Here are 11 films with (11-20) faces. For each I give the minimum direct gap, ionisation energy and electron affinity as I calculated them at the PBE+D3(BJ) level with VASP. The structures themselves come from an earlier relaxation with LDA.

\begin{tabular}{lrrrrr}
\hline
crystal & crystal structure & film & minimum direct gap (eV) & ionisation energy (eV) & electron affinity (eV) \\
\hline
MgSiO3(11-20) & R-3 & 9.4 Å & 3.8 & 6.7 & 2.9 \\
GaAlP2(11-20) & P3m1 & 3.8 Å & 2.2 & 5.9 & 3.8 \\
Mg2ZnCdO4(11-20) & P3m1 & 8.2 Å & 1.7 & 5.5 & 3.8 \\
GaAuTe2(11-20) & P3m1 & 8.8 Å & 1.0 & 5.0 & 4.2 \\
InBP2(11-20) & R3m & 7.2 Å & 0.8 & 5.0 & 4.4 \\
SiGe2C(11-20) & R3m & 3.5 Å & 1.0 & 4.8 & 4.1 \\
GaBSbAs(11-20) & R3m & 7.6 Å & 0.9 & 4.8 & 4.3 \\
Al4C3(11-20) & R-3m & 8.3 Å & 1.2 & 4.7 & 3.8 \\
In2SbAs(11-20) & R3m & 8.8 Å & 0.8 & 4.7 & 3.9 \\
TlBiTeSe(11-20) & R3m & 8.7 Å & 1.0 & 4.5 & 3.7 \\
SiGeSn2(11-20) & R3m & 8.4 Å, H-capped & 1.0 & 4.5 & 3.7 \\
\hline
\end{tabular}

There is a loose tendency for crystals with a larger electron affinity to have a smaller minimum direct gap. An exception I noticed is GaAlP2(11-20): its electron affinity of 3.8 eV is above the 3.7 eV of TlBiTeSe(11-20), but its minimum direct gap, 2.2 eV, is larger than the 1.0 eV I get for TlBiTeSe(11-20). A further case is Mg2ZnCdO4(11-20) compared with SiGeSn2(11-20). With 3.8 eV against 3.7 eV, Mg2ZnCdO4(11-20) has a larger electron affinity, though its minimum direct gap is larger, at 1.7 eV for Mg2ZnCdO4(11-20) and 1.0 eV for SiGeSn2(11-20).